Mean nearest-neighbour distance, density of states near the Fermi level and work function of films with (100) faces

The table lists the mean nearest-neighbour distance, density of states near the Fermi level and work function of 8 films with (100) faces, calculated with PBE in VASP 6.6.1.

| crystal | crystal structure | film | mean nearest-neighbour distance (Å) | DOS within 0.2 eV of the Fermi level (states/eV per atom) | work function (eV) |
|---|---|---|---|---|---|
| TiCu(100) | – | 8 Å, Cu at the surface | 2.579 | 1.01 | 3.6 |
| Pd4S(100) | P-42_1c | 7.8 Å | 2.273 | 0.74 | 4.9 |
| LaIrSi3(100) | I4mm | 4.3 Å | 2.546 | 0.65 | 4.1 |
| ZrTiMo2Si4(100) | – | 8 Å, Zr at the surface | 2.467 | 0.62 | 3.8 |
| NiCuAgSn(100) | Pmn2_1 | 6.7 Å | 2.669 | 0.62 | 4.6 |
| Mo3B2(100) | P4/mbm | 6.0 Å | 2.099 | 0.50 | 4.5 |
| NbWO4(100) | – | 11 Å, O at the surface | 1.974 | 0.48 | 4.5 |
| PdSn(100) | – | 9 Å, Sn at the surface | 2.705 | 0.42 | 4.3 |

Comparing the work function with the density of states near the Fermi level does not reveal any clear pattern here. Looking at the density of states near the Fermi level column, the highest value belongs to TiCu(100) (1.01 states/eV per atom) and the lowest to PdSn(100) (0.42 states/eV per atom).